The electron affinity, surface energy and ionisation energy of 12 films with (001) faces fill the table below. None of these numbers is measured. VASP computes them all with PBEsol.

```
crystal         crystal structure    film  electron affinity (eV)  surface energy (J/m²)  ionisation energy (eV)
ZrHfO4(001)                  P2_1  10.4 Å                     1.5                   2.24                    4.56
WPbS4(001)                 I4_1/a   3.9 Å                     4.9                   0.15                    5.96
GeTe(001)               rock salt  10.7 Å                     4.2                   0.38                    4.69
Rb2CaH4(001)               I4/mmm   7.3 Å                     1.0                   0.14                    3.94
Sc2AlN3(001)               I4/mmm   6.5 Å                     2.4                   1.07                    3.02
PbI2(001)                  rutile   9.5 Å                     3.9                   0.16                    6.01
TaInSe2S2(001)             P2_1/c   9.5 Å                     4.7                   0.13                    4.75
GeO2(001)                  rutile   4.3 Å                     6.3                   2.40                    6.88
Sc3Ga2N5(001)                C2/m   9.8 Å                     4.3                   1.90                    5.23
RbFeS2(001)                  C2/c   4.8 Å                     4.4                   0.57                    4.47
HfVO4(001)                   P2_1   9.9 Å                     2.7                   2.50                    2.76
Ba2SnO4(001)               I4/mmm  19.9 Å                     1.3                   0.52                    3.80
```

The largest electron affinity belongs to GeO2(001) (6.3 eV) and the smallest to Rb2CaH4(001) (1.0 eV). Where the electron affinity is larger, the ionisation energy tends to be higher too. The trend does not hold for TaInSe2S2(001) and PbI2(001). The electron affinity of TaInSe2S2(001) (4.7 eV) exceeds that of PbI2(001) (3.9 eV), while the ionisation energy of TaInSe2S2(001) (4.75 eV) is lower than the 6.01 eV of PbI2(001). A further counterexample comes from HfVO4(001) and Rb2CaH4(001). HfVO4(001) carries the larger electron affinity (2.7 eV against 1.0 eV), and still its ionisation energy comes out lower, at 2.76 eV compared with 3.94 eV for Rb2CaH4(001). Among the crystals, 3 contain sulfur. Their mean electron affinity is 4.7 eV, against 3.1 eV for all the others.